## Effective hole mass, effective electron mass and band gap of crystals that contain tellurium

Calculated values of effective hole mass, effective electron mass and band gap for 13 crystals that contain tellurium follow. Method: PBE+D3(BJ), program: CP2K. All geometries come from a prior relaxation with PBE. The column of mean atomic mass was taken from the formulas, not computed.

| crystal | hole mass (mₑ) | mean atomic mass (u) | electron mass (mₑ) | band gap (eV) |
|---|---|---|---|---|
| TeSe3O12 (P-1) | 2.68 | 34.78 | 0.68 | 0.66 |
| ZnCd3TeSe3 (R3m) | 0.15 | 95.89 | 0.05 | 0.50 |
| MgZn2CdTe4 (Cm) | 0.21 | 97.23 | 0.09 | 1.06 |
| K6MgTe4 (P6_3mc) | 0.84 | 69.94 | 0.27 | 1.92 |
| Zn5Te2Se2S (R3m) | 0.19 | 77.21 | 0.08 | 0.36 |
| Te3SeO12 (P-1) | 5.15 | 40.86 | 0.68 | 0.80 |
| Li2GeTeO6 (R3) | 2.06 | 31.01 | 0.53 | 1.69 |
| ZnCd3Te3Se (R3m) | 0.18 | 108.05 | 0.05 | 0.56 |
| Mg3CdTe2Se2 (Cmm2) | 0.33 | 74.81 | 0.14 | 1.31 |
| Mg2ZnCd4HgTe8 (Imm2) | 0.15 | 111.56 | 0.06 | 0.59 |
| K6HgTe4 (P6_3mc) | 0.76 | 85.96 | 0.28 | 1.31 |
| ZnCd3Te2Se2 (Cmm2) | 0.15 | 101.97 | 0.05 | 0.46 |
| Zn3CdTe2Se2 (Cmm2) | 0.17 | 90.21 | 0.07 | 0.62 |

The effective electron mass and the effective hole mass tend to increase together across the table. Mg2ZnCd4HgTe8 and ZnCd3Te3Se go against this: Mg2ZnCd4HgTe8 has the larger effective electron mass (0.06 mₑ against 0.05 mₑ), yet its effective hole mass is smaller, 0.15 mₑ against 0.18 mₑ. Band gaps from PBE+D3(BJ) are usually smaller than measured ones. These results say nothing about whether each crystal can be made. Some exist only on paper so far.